# Calculated density of states near the Fermi level and formation energy for crystals that contain germanium

Using VASP, the density of states near the Fermi level and formation energy of the 7 crystals that contain germanium collected in this table were computed with r2SCAN. Unlike the other columns, the mean atomic mass comes from the formula alone, not from the calculations.

```
crystal      structure  DOS within 0.2 eV of the Fermi level (states/eV per atom)  mean atomic mass (u)  formation energy (eV/atom)
Ta3Ge       Cu3Au type                                                      0.842                 153.9                       −0.10
Pt4SiGe5          Imm2                                                      0.432                 117.2                        0.00
NbWSiGe           Pmm2                                                      0.490                  94.4                       −0.08
PdGe       zinc blende                                                      0.451                  89.5                        0.04
BaPdSiGe2         I4mm                                                      0.378                  83.4                       −0.55
BaMgAgGe2        I-4m2                                                      0.256                  83.0                       −0.48
AlInGe4N2        P-6m2                                                      0.268                  57.5                        0.32
```

Among these crystals, Ta3Ge has the highest density of states near the Fermi level, 0.842 states/eV per atom, and BaMgAgGe2 the lowest density of states near the Fermi level, 0.256 states/eV per atom. In most cases, a higher density of states near the Fermi level goes together with a higher mean atomic mass. An exception is NbWSiGe: its density of states near the Fermi level (0.490 states/eV per atom) is higher than that of Pt4SiGe5 (0.432 states/eV per atom), yet its mean atomic mass, 94.4 u, is lower than that of Pt4SiGe5 (117.2 u).